**Lattice parameter b, lattice parameter a, formation energy and band gap of crystals of space group P2_1/m that contain nitrogen**

The table lists lattice parameter b, lattice parameter a, formation energy and band gap for 6 crystals of space group P2_1/m that contain nitrogen. All values are calculated with LDA in VASP.

| crystal | b (Å) | a (Å) | formation energy (eV/atom) | band gap (eV) |
|---|---|---|---|---|
| YSc2N3 | 3.23 | 5.608 | -2.197 | 0.000 |
| GeSn2N4 | 3.29 | 8.456 | -0.076 | 0.714 |
| YGa2N3 | 3.14 | 5.636 | -0.884 | 1.299 |
| Hf2GeN4 | 3.33 | 7.858 | -1.294 | 1.589 |
| SiGeSnN4 | 3.10 | 8.089 | -0.550 | 1.884 |
| Si2GeN4 | 2.95 | 7.701 | -1.101 | 3.789 |

Lattice parameter a ranges from 5.608 Å for YSc2N3 to 8.456 Å for GeSn2N4. On the whole, the higher the formation energy, the larger the lattice parameter a. For YGa2N3 the formation energy is higher than for Hf2GeN4 (-0.884 eV/atom, -1.294 eV/atom), but the lattice parameter a is smaller (5.636 Å, 7.858 Å).

Measured band gaps are usually larger than those calculated with LDA.